Comparing minimum direct gaps in crystals that contain copper

The table below collects the minimum direct gaps for 9 crystals that contain copper, computed with WC in ABINIT. One thing to keep in mind is that the structures were relaxed beforehand with a different method, r2SCAN. One column doesn't come from the calculations at all. The mean atomic mass follows directly from each formula.

| crystal | mean atomic mass (u) | minimum direct gap (eV) |
|---|---|---|
| Be2AlCuS4 (I-42m) | 29.60 | 2.338 |
| ScCuSeS (Pmm2) | 54.88 | 1.528 |
| BeCu2SiSeS3 (Cm) | 42.42 | 1.266 |
| Be2InCuS4 (I-42m) | 40.58 | 1.570 |
| ZnCu2SiSeS3 (Cm) | 49.46 | 0.942 |
| AlCuSeS (Pmm2) | 50.39 | 0.970 |
| Cu2O (Pn-3m) | 47.70 | 0.480 |
| Be2GaCuS4 (I-42m) | 34.94 | 2.353 |
| CaCu2SiSeS3 (Cm) | 46.30 | 1.656 |

Broadly, crystals with a larger minimum direct gap have a lower mean atomic mass, though not every pair follows this. Take ScCuSeS and Cu2O, though. The minimum direct gap of ScCuSeS is larger, 1.528 eV to 0.480 eV, but its mean atomic mass, at 54.88 u, is higher than the 47.70 u of Cu2O. Split the table into the 4 crystals that contain beryllium and the others, and the mean minimum direct gap is 1.882 eV for the first group and 1.115 eV for the second.